Crystals that contain silicon: band gap, volume per atom and density

Below are GFN1-xTB results for 12 crystals that contain silicon. The calculations were run in tblite and give the band gap, volume per atom and density of each crystal.

| crystal | band gap (eV) | volume per atom (Å³) | density (g/cm³) |
|---|---|---|---|
| Si3N4 (Fd-3m) | 4.5 | 9.016 | 3.7 |
| Si2GeN4 (Cc) | 3.5 | 10.872 | 4.0 |
| Si2GeN4 (R3m) | 2.7 | 9.449 | 4.6 |
| Si4PbC5 (I-4m2) | 2.0 | 12.269 | 5.1 |
| SiC3 (P3m1) | 1.7 | 8.255 | 3.2 |
| GeSiC2 (P31m) | 1.2 | 12.217 | 4.2 |
| Si3C5 (P3m1) | 1.1 | 9.930 | 3.0 |
| Si5Ge2PbC4 (Pmm2) | 0.4 | 15.303 | 4.9 |
| Si5Ge3 (R3m) | 0.4 | 22.812 | 3.3 |
| SiC (Cm) | 0.0 | 11.218 | 3.0 |
| Si11Sn (C222) | 0.0 | 17.178 | 3.4 |
| Si5Ge5SnC (Cm) | 0.0 | 21.357 | 4.1 |

The mean band gap is 3.6 eV for the 3 crystals that contain nitrogen. It is 0.8 eV for all other crystals listed. In this table, the band gap mostly falls as the volume per atom rises. A few crystals may depart from this. The trend does not hold for Si2GeN4 (Cc) and SiC3. Si2GeN4 (Cc) has a larger volume per atom than SiC3 (10.872 Å³ and 8.255 Å³). Its band gap of 3.5 eV is still larger than the 1.7 eV of SiC3.